Results for point defects in crystals that contain titanium: maximum atomic spin moment and maximum gap near the Fermi level

The table lists the maximum atomic spin moment and maximum gap near the Fermi level of 13 point defects in crystals that contain titanium, calculated with r2SCAN in the unnamed code.

```json
[
  {"crystal": "MgTiO3", "crystal structure": "R-3", "defect": "Li-doped, cell of 40 atoms", "max. spin moment of an atom (μB)": 0.08, "max. gap near the Fermi level (eV)": 3.953},
  {"crystal": "BaSr2Ti3O9", "crystal structure": "P-3m1", "defect": "Sb-doped, cell of 45 atoms", "max. spin moment of an atom (μB)": 0.11, "max. gap near the Fermi level (eV)": 2.453},
  {"crystal": "TiZnO3", "crystal structure": "R-3", "defect": "Ga-doped, cell of 40 atoms", "max. spin moment of an atom (μB)": 0.11, "max. gap near the Fermi level (eV)": 3.335},
  {"crystal": "Ti2ZnCdO6", "crystal structure": "R3", "defect": "Zn vacancy, cell of 39 atoms", "max. spin moment of an atom (μB)": 0.14, "max. gap near the Fermi level (eV)": 3.509},
  {"crystal": "PbTiO3", "crystal structure": "P4mm", "defect": "Sc-doped, cell of 40 atoms", "max. spin moment of an atom (μB)": 0.16, "max. gap near the Fermi level (eV)": 2.161},
  {"crystal": "TiO2", "crystal structure": "Pbcn", "defect": "12.5% Ga", "max. spin moment of an atom (μB)": 0.24, "max. gap near the Fermi level (eV)": 2.675},
  {"crystal": "La2Ti2O7", "crystal structure": "Fd-3m", "defect": "Li interstitial, cell of 45 atoms", "max. spin moment of an atom (μB)": 0.38, "max. gap near the Fermi level (eV)": 3.404},
  {"crystal": "HfTi3O8", "crystal structure": "Cm", "defect": "N-doped, cell of 36 atoms", "max. spin moment of an atom (μB)": 0.56, "max. gap near the Fermi level (eV)": 1.631},
  {"crystal": "Sr2ZrTiO6", "crystal structure": "I4/m", "defect": "Zr vacancy, cell of 39 atoms", "max. spin moment of an atom (μB)": 0.63, "max. gap near the Fermi level (eV)": 2.207},
  {"crystal": "Mg2TiGeO6", "crystal structure": "R3", "defect": "Ti-on-Mg antisite (site 2 of 2), cell of 40 atoms", "max. spin moment of an atom (μB)": 0.67, "max. gap near the Fermi level (eV)": 3.160},
  {"crystal": "HfTiO4", "crystal structure": "Pmc2_1", "defect": "Hf vacancy, cell of 23 atoms", "max. spin moment of an atom (μB)": 0.76, "max. gap near the Fermi level (eV)": 1.690},
  {"crystal": "Ti3PbO8", "crystal structure": "Cmmm", "defect": "Ti vacancy (site 1 of 2), cell of 23 atoms", "max. spin moment of an atom (μB)": 0.77, "max. gap near the Fermi level (eV)": 1.016},
  {"crystal": "CaTiGeO5", "crystal structure": "C2/c", "defect": "V-doped, cell of 32 atoms", "max. spin moment of an atom (μB)": 0.84, "max. gap near the Fermi level (eV)": 1.674}
]
```

Li-doped MgTiO3 had the largest maximum gap near the Fermi level, 3.953 eV, and the Ti vacancy in Ti3PbO8 the smallest, 1.016 eV. On the whole, the maximum atomic spin moment fell as the maximum gap near the Fermi level rose, though not in every case. The Li interstitial in La2Ti2O7 and Sb-doped BaSr2Ti3O9 went against this. The Li interstitial in La2Ti2O7 had the larger maximum gap near the Fermi level, 3.404 eV against 2.453 eV, but its maximum atomic spin moment, 0.38 μB, was larger than the 0.11 μB of Sb-doped BaSr2Ti3O9.